**Crystals of space group P6_3mc: calculated Young's modulus and mean nearest-neighbour distance**

For 19 crystals of space group P6_3mc, the Young's modulus and mean nearest-neighbour distance listed here were calculated with PBEsol, using the unnamed plane-wave code.

```
crystal   Young's modulus (GPa)  mean nearest-neighbour distance (Å)
ZrAlWC                    286.0                               2.3207
ZrTiO4                     41.5                               1.8301
Zn2CdO3                    79.8                               1.9905
YScCO                     169.3                               2.1501
ScAuC                     140.0                               2.3295
TiMoSiC                   306.2                               2.2272
SnC                       218.4                               2.1776
AlIn2N3                   170.7                               2.0169
VSiC2                     258.0                               1.9003
KSnSb                      33.8                               3.1041
CuSeCN                     41.0                               1.5071
Zn3PbTe4                   10.9                               2.6946
GeSn2C                     82.8                               2.3154
Zn2CdSe3                   58.8                               2.4704
Y2AlN3                    102.0                               2.0644
CaGaAsO                    95.5                               2.1244
H4NF                       17.8                               1.1526
LaAuPb                     92.3                               2.9730
GeC                       358.8                               1.9751
```

Between H4NF and KSnSb lies the full spread in mean nearest-neighbour distance, from 1.1526 Å to 3.1041 Å. In this table the Young's modulus and the mean nearest-neighbour distance show no clear relation.